Each row is one of 8 point defects in crystals that contain niobium, and the columns give the outward shift of the neighbours, density of states near the Fermi level, maximum shift of a host atom and defect formation energy. The numbers are calculated, using PBE as implemented in the unnamed plane-wave code.

```
crystal	crystal structure	defect	mean outward shift of neighbours (Å)	DOS within 0.4 eV of the Fermi level (states/eV per atom)	max. shift of a host atom (Å)	defect formation energy (eV)
NbAl10Mo	R-3	Mo-on-Nb antisite, cell of 48 atoms	0.0	0.228	0.02	0.1
NbPS	Immm	S-on-P antisite, cell of 30 atoms	0.0	0.537	0.11	0.4
TaNb2P3	P-6m2	P vacancy (next to 6 Nb), cell of 23 atoms	0.0	0.410	0.04	4.1
Nb2AlC	P6_3/mmc	C vacancy, cell of 31 atoms	0.0	0.439	0.02	2.5
TaNbVN3	Amm2	V-on-Ta antisite, cell of 30 atoms	0.0	0.169	0.04	0.0
ScNbB2	Pmn2_1	Nb vacancy, cell of 31 atoms	0.0	0.580	0.18	4.3
Ta3Nb2VN6	P3	Nb vacancy (6-fold site), cell of 35 atoms	0.1	0.254	0.15	4.3
Nb2CN	Pmm2	Nb vacancy (next to 4 C and 2 N), cell of 31 atoms	0.2	0.465	0.19	4.3
```

Roughly speaking, the crystals that have the larger maximum shift of a host atom are also the ones with the higher defect formation energy, though there are exceptions. Not every pair fits. For the V-on-Ta antisite in TaNbVN3 the maximum shift of a host atom is 0.04 Å and for the C vacancy in Nb2AlC it is 0.02 Å, so the V-on-Ta antisite in TaNbVN3 is ahead there. Its defect formation energy, however, is lower: 0.0 eV for the V-on-Ta antisite in TaNbVN3, 2.5 eV for the C vacancy in Nb2AlC.